**Calculated defect formation energy, maximum shift of a host atom, density of states near the Fermi level and outward shift of the neighbours for point defects in crystals that contain molybdenum**

The table below lists the defect formation energy, maximum shift of a host atom, density of states near the Fermi level and outward shift of the neighbours of 12 point defects in crystals that contain molybdenum, calculated with PBE+D3(BJ) in VASP.

```
crystal,crystal structure,defect,defect formation energy (eV),max. shift of a host atom (Å),DOS within 0.4 eV of the Fermi level (states/eV per atom),mean outward shift of neighbours (Å)
TaMoSe2S2,P3m1,"Ta-on-Mo antisite, cell of 24 atoms",-0.5,0.0,0.475,0.026
TiMoSe2S2,P3m1,"Se-on-S antisite (next to 3 Ti), cell of 24 atoms",0.5,0.0,0.268,0.042
ReMoSn2S8,P3m1,"S-on-Sn antisite (site 2 of 2), cell of 36 atoms",1.5,0.4,0.268,-0.034
ReMoS4,Pmma,"Re-on-Mo antisite, cell of 24 atoms",1.6,0.1,0.409,-0.009
Mo3SnS8,P-6m2,"Sn-on-S antisite (site 3 of 4), cell of 36 atoms",2.9,0.1,0.250,0.122
W3MoTe8,Pm,"Te vacancy (site 4 of 8), cell of 23 atoms",3.1,0.3,0.400,-0.061
VMoS4,P-6m2,"S vacancy (next to 3 Mo), cell of 23 atoms",3.3,0.0,0.356,-0.021
TaMoSe3S,P3m1,"Ta vacancy, cell of 23 atoms",3.8,0.1,0.246,-0.004
TiMo3Te4S4,P3m1,"Mo vacancy (next to 3 S and 3 Te), cell of 35 atoms",3.9,0.2,0.551,0.004
TiMoTeS3,P3m1,"Te-on-Mo antisite, cell of 24 atoms",4.2,0.3,0.487,0.291
NbMoSe2S2,P3m1,"Mo vacancy, cell of 23 atoms",5.5,0.4,0.578,0.028
TaWMo2S8,Pmm2,"S-on-Mo antisite (site 2 of 2), cell of 24 atoms",5.6,0.1,0.369,0.037
```

The outward shift of the neighbours ranges from -0.061 Å for the Te vacancy in W3MoTe8 to 0.291 Å for the Te-on-Mo antisite in TiMoTeS3. Knowing the outward shift of the neighbours of a crystal in this table tells us little about its defect formation energy. Of the crystals in the table, 3 contain titanium. Their mean outward shift of the neighbours is 0.112 Å, whereas that of the rest is 0.009 Å.

The defects considered here carry no charge. Their energies are given for atoms exchanged with the pure elements.